# Mean nearest-neighbour distance, effective electron mass, density and effective hole mass for crystals that contain aluminium

For this exercise, 11 crystals that contain aluminium were calculated with PBEsol in Quantum ESPRESSO, and the table gives their mean nearest-neighbour distance, effective electron mass, density and effective hole mass.

```
crystal	structure	mean nearest-neighbour distance (Å)	electron mass (mₑ)	density (g/cm³)	hole mass (mₑ)
AlInCu2W4O16	C2	1.89	1.6	8.0	2.2
AlGaIn2N4	Pm	1.96	0.1	6.1	0.3
LaYAl2O6	Fm-3m	2.02	0.5	6.0	0.8
LaY3Al4O12	Im-3m	2.00	0.5	5.8	0.8
Al2GaN3	I4/mmm	2.03	0.5	5.3	0.7
Zn2Al3InO8	R-3m	1.95	0.3	5.3	1.7
AlGaIn2AsP3	Amm2	2.43	0.1	4.4	0.2
AlGaSbP	P222_1	2.46	0.1	4.3	0.2
AlGa3SbP3	R3m	2.41	0.1	4.2	0.2
Al2GeSe	I-42d	2.46	0.3	3.6	0.5
Al4SbAs2P	R3m	2.45	0.3	3.6	0.3
```

Crystals with a higher density mostly have a smaller mean nearest-neighbour distance. Check LaYAl2O6 and Zn2Al3InO8 for yourself. LaYAl2O6 has the higher density (6.0 g/cm³, against 5.3 g/cm³ for Zn2Al3InO8), yet its mean nearest-neighbour distance (2.02 Å) is larger than that of Zn2Al3InO8 (1.95 Å). If we separate the 4 crystals that contain oxygen from the rest, the mean density is 6.3 g/cm³ for the first group and 4.5 g/cm³ for the second. Whether all of these crystals can be made is not something such calculations reveal. Some have only been studied on paper.